Tin-doped crystals, maximum atomic spin moment, maximum gap near the Fermi level and change in volume per atom

For 15 tin-doped crystals I calculated the maximum atomic spin moment, maximum gap near the Fermi level and change in volume per atom with PBEsol, using the unnamed plane-wave code. The results are in the table below.

| crystal | crystal structure | defect | max. spin moment of an atom (μB) | max. gap near the Fermi level (eV) | change in volume (%) |
|---|---|---|---|---|---|
| K5CuSb2 | R-3m | Sn-doped, +1.2% biaxial strain in the (0001) plane, cell of 32 atoms | 0.09 | 0.434 | 0.5 |
| YTaO4 | P2/c | Sn-doped, cell of 24 atoms | 0.22 | 4.082 | 0.6 |
| LiNbO3 | R-3 | Sn-doped, cell of 40 atoms | 0.18 | 3.668 | 0.7 |
| ScNbO4 | P2/c | Sn-doped, cell of 48 atoms | 0.13 | 3.495 | 0.7 |
| Zn2CuAs2O8 | P-1 | Sn-doped, cell of 26 atoms | 0.43 | 0.728 | 1.2 |
| ScFeBi2O6 | R3 | Sn-doped, cell of 40 atoms | 3.56 | 1.035 | 1.8 |
| Ga2SeS2 | I4_1md | Sn-doped, cell of 30 atoms | 0.21 | 0.913 | 1.8 |
| Sc2AlGaO6 | R3 | Sn-doped, cell of 40 atoms | 0.15 | 3.179 | 2.3 |
| BaLaAlS4 | P2_1/m | Sn-doped, cell of 28 atoms | 0.15 | 1.193 | 2.4 |
| MgCoGeO4 | Imma | Sn-doped, cell of 28 atoms | 2.32 | 0.738 | 2.8 |
| Na3InP2O8 | C2/m | Sn-doped, cell of 56 atoms | 0.53 | 2.672 | 3.2 |
| KNa2AsO4 | I-42m | Sn-doped, cell of 32 atoms | 0.17 | 3.237 | 3.3 |
| CrBO3 | R-3c | Sn-doped, cell of 40 atoms | 2.54 | 1.248 | 3.6 |
| CaAl2O4 | P2_1/m | Sn-doped, cell of 28 atoms | 0.16 | 2.929 | 5.6 |
| LiSiBO4 | I-4 | Sn-doped, cell of 35 atoms | 0.11 | 3.123 | 10.9 |

Of all entries, Sn-doped YTaO4 has the largest maximum gap near the Fermi level, at 4.082 eV, and Sn-doped K5CuSb2 has the smallest, at 0.434 eV. Knowing the maximum atomic spin moment of a crystal here tells you little about its maximum gap near the Fermi level. Mean maximum gap near the Fermi level: 2.511 eV for the 12 crystals that contain oxygen, 0.847 eV for all others.